# Project table of films with (100) faces that contain phosphorus with electron affinity, minimum direct gap and ionisation energy

For this entry we calculated the electron affinity, minimum direct gap and ionisation energy of 8 films with (100) faces that contain phosphorus, using HSE06@PBE as implemented in GPAW 26.7.0. We did not relax the structures again here. They come from an earlier relaxation with PBE.

| crystal | crystal structure | film | electron affinity (eV) | minimum direct gap (eV) | ionisation energy (eV) |
|---|---|---|---|---|---|
| GaInAsP(100) | Pmn2_1 | 8.3 Å | 3.7 | 1.82 | 5.54 |
| Ga5SbP4(100) | Imm2 | 8.0 Å | 3.8 | 1.79 | 5.55 |
| GaInP2(100) | Pmn2_1 | 4.0 Å | 3.4 | 2.73 | 6.15 |
| Ga3SbAsP(100) | Imm2 | 8.2 Å | 3.7 | 1.25 | 4.99 |
| BaZnPF(100) | P4/nmm | 4.2 Å | 2.6 | 1.94 | 4.57 |
| Al6Sb2AsP3(100) | C2 | 18.4 Å | 4.2 | 1.36 | 5.57 |
| Ga2AsP(100) | C2/m | 13.1 Å | 4.1 | 0.70 | 4.81 |
| Al5As4P(100) | Imm2 | 6.0 Å | 4.9 | 1.16 | 5.80 |

On the whole, the minimum direct gap goes down as the electron affinity goes up. Expect some exceptions. Take Ga5SbP4(100) (electron affinity 3.8 eV, minimum direct gap 1.79 eV) and Ga3SbAsP(100) (electron affinity 3.7 eV, minimum direct gap 1.25 eV). The first has the larger electron affinity, but its minimum direct gap is larger, which goes against the trend. If we take only the 5 crystals that contain arsenic, the minimum direct gap averages 1.26 eV. Over the remaining crystals it averages 2.15 eV.